**Computed elastic constant C11, bulk modulus, shear modulus and formation energy: crystals of three elements**

Using the unnamed code with revPBE, we computed elastic constant C11, bulk modulus, shear modulus and formation energy for 8 crystals of three elements. The values follow.

| crystal | structure | C11 (GPa) | bulk modulus (GPa) | shear modulus (GPa) | formation energy (eV/atom) |
|---|---|---|---|---|---|
| BaBe3O4 | P-62c | 254 | 125 | 72.99 | −2.568 |
| AlRuO3 | cubic perovskite | 283 | 170 | 84.41 | −0.914 |
| AlSbO3 | cubic perovskite | 299 | 179 | 107.36 | −1.640 |
| AlBiO3 | cubic perovskite | 292 | 179 | 109.56 | −1.801 |
| ScAlO3 | cubic perovskite | 364 | 191 | 124.52 | −2.646 |
| CrMoC2 | P4/mmm | 503 | 286 | 155.76 | 0.097 |
| NbCrC2 | P4/mmm | 487 | 247 | 165.08 | −0.177 |
| TaCrC2 | P4/mmm | 520 | 263 | 180.21 | −0.239 |

Where the shear modulus is higher, the elastic constant C11 is usually higher too. This does not hold for AlBiO3 and AlSbO3. Although AlBiO3 has the higher shear modulus (109.56 GPa against 107.36 GPa), its elastic constant C11 of 292 GPa is lower than the 299 GPa of AlSbO3. Of all entries, TaCrC2 has the highest shear modulus, at 180.21 GPa, and BaBe3O4 the lowest, at 72.99 GPa. The 5 crystals that contain oxygen have a mean shear modulus of 99.77 GPa, the others one of 167.02 GPa.